Crystals of the CsCl type that contain thallium and their density and volume per atom

Calculations with UPET at the PET-MAD-S 1.6 level furnish the density and volume per atom of the 7 crystals of the CsCl type that contain thallium collected in the following table. The mean atomic mass requires no calculation, being determined by the composition.

```json
[
  {"crystal": "TlBi", "mean atomic mass (u)": 206.68, "density (g/cm³)": 11.1, "volume per atom (Å³)": 30.855},
  {"crystal": "TlF", "mean atomic mass (u)": 111.69, "density (g/cm³)": 9.8, "volume per atom (Å³)": 18.889},
  {"crystal": "MgTl", "mean atomic mass (u)": 114.34, "density (g/cm³)": 7.9, "volume per atom (Å³)": 23.962},
  {"crystal": "TlBr", "mean atomic mass (u)": 142.14, "density (g/cm³)": 7.3, "volume per atom (Å³)": 32.208},
  {"crystal": "TlI", "mean atomic mass (u)": 165.64, "density (g/cm³)": 7.1, "volume per atom (Å³)": 38.569},
  {"crystal": "CaTl", "mean atomic mass (u)": 122.23, "density (g/cm³)": 7.1, "volume per atom (Å³)": 28.573},
  {"crystal": "TlCl", "mean atomic mass (u)": 119.91, "density (g/cm³)": 7.0, "volume per atom (Å³)": 28.297}
]
```

A higher mean atomic mass tends to accompany a larger volume per atom in this table. Compare TlBi with TlBr. With 206.68 u against 142.14 u, TlBi has a higher mean atomic mass, yet its volume per atom of 30.855 Å³ is smaller than the 32.208 Å³ of TlBr. The extremes of volume per atom are found in TlI (38.569 Å³) and TlF (18.889 Å³).